The table lists the effective electron mass and band gap of 7 crystals that contain sulfur, as calculated with r2SCAN+D3(BJ) in the unnamed plane-wave code.

```
crystal,structure,electron mass (mₑ),band gap (eV)
CuAu2PS4,I-4,0.147,0.63
Zn3CdSe2S2,R3m,0.151,1.85
GaAg2BSe2S2,C2,0.179,1.75
GaAg2BS4,I-4,0.220,2.19
BiSbS2I2,Pmn2_1,0.379,1.91
SnS2,CdI2 type,0.456,1.76
Si2Te3S,Cm,0.534,0.93
```

The band gap ranges from 0.63 eV for CuAu2PS4 to 2.19 eV for GaAg2BS4. No systematic connection between the band gap and the effective electron mass can be made out from the values listed. A similar band gap does not imply a similar effective electron mass: GaAg2BSe2S2 and SnS2 have 1.75 eV and 1.76 eV but 0.179 mₑ and 0.456 mₑ.